## Computed maximum gap near the Fermi level and defect formation energy across selenium vacancies in crystals that contain selenium

The calculations used PBEsol in GPAW 26.7.0 and cover 11 selenium vacancies in crystals that contain selenium. For each, the table gives the maximum gap near the Fermi level and defect formation energy.

```
crystal,crystal structure,defect,max. gap near the Fermi level (eV),defect formation energy (eV)
GaInTeSe,–,"Se vacancy, sheet, cell of 35 atoms",0.3,3.17
Zn3Hg2Se3S2,R3m,"Se vacancy (next to 1 Hg and 3 Zn), cell of 29 atoms",0.3,2.40
Sb4Te3Se2S,–,"Se vacancy (3-fold site), sheet, cell of 19 atoms",0.3,1.38
Cd3Hg3Te4Se2,Cm,"Se vacancy (site 1 of 2), cell of 23 atoms",0.4,1.98
Zn3TeSeS,P3m1,"Se vacancy, cell of 23 atoms",0.4,3.45
Mn2SeS,R-3m,"Se vacancy, cell of 27 atoms",0.5,2.68
Mg2Zn4Te3Se3,P3m1,"Se vacancy (site 2 of 3), cell of 35 atoms",1.0,3.15
Ga2Se3,Cc,"Se vacancy (site 1 of 3), cell of 29 atoms",1.2,2.41
NaGaSe2,I4/mcm,"Se vacancy, cell of 31 atoms",1.2,2.43
GaInSe2,–,"Se vacancy (next to 1 Ga and 2 In), sheet, cell of 47 atoms",1.5,1.68
Zn2SeS,P-4m2,"Se vacancy, +2% biaxial strain in the (001) plane, cell of 31 atoms",1.8,3.65
```

In this table, the maximum gap near the Fermi level and the defect formation energy show no clear relation.